Calculated change in volume per atom and distance to the site's neighbours for point defects in crystals that contain hafnium

I ran PET-OMat-S calculations in UPET for 17 point defects in crystals that contain hafnium and collected their change in volume per atom and distance to the site's neighbours in the table below.

```
crystal,crystal structure,defect,change in volume (%),mean distance to neighbours (Å)
Hf2Ti4C3N3,Cm,12.5% Fe,-0.234,2.2334
HfSn3Se8,R-3m,"P-doped, cell of 24 atoms",-0.646,2.6319
Hf2SnC,P6_3/mmc,"N-doped, cell of 32 atoms",-0.554,2.2786
Hf2Ti3N5,R-3m,20% C,1.639,2.2494
Zr2HfTiO8,C222,"Sb-doped, cell of 36 atoms",-0.256,2.0338
ZrHf,R-3m,25% Sc,0.435,3.1876
Zr3HfN4,Pm-3m,"Nb-doped, cell of 32 atoms",-0.245,2.3443
HfZn2SnO6,R3,12.5% Au,1.506,2.1710
ZrHfCN,R3m,25% W,-2.517,2.2773
Hf5Si3,P6_3/mcm,"Ge-doped, cell of 48 atoms",0.180,2.9184
ZrHf7C8,P4/mmm,12.5% S,4.869,2.4162
Hf3GeO8,P-43m,16.7% Zr,0.397,2.2349
ZrHfAs3Se,Cmm2,"Si-doped, +3% biaxial strain in the (110) plane, cell of 24 atoms",-0.316,2.8465
Zr4HfN5,R-3m,20% O,0.246,2.3552
Hf2CN,R-3m,12.5% Ti,-1.929,2.2629
Zr3HfO8,P-42m,"Y-doped, cell of 24 atoms",1.861,2.2731
Hf2TlC,P6_3/mmc,25% S,3.278,2.4753
```

Knowing the distance to the site's neighbours of a crystal in this set tells me little about its change in volume per atom. The distance to the site's neighbours of Hf2Ti3N5 with 20% C, 2.2494 Å, is close to that of ZrHfCN with 25% W, 2.2773 Å. Their changes in volume per atom are not close: 1.639 % for Hf2Ti3N5 with 20% C and -2.517 % for ZrHfCN with 25% W.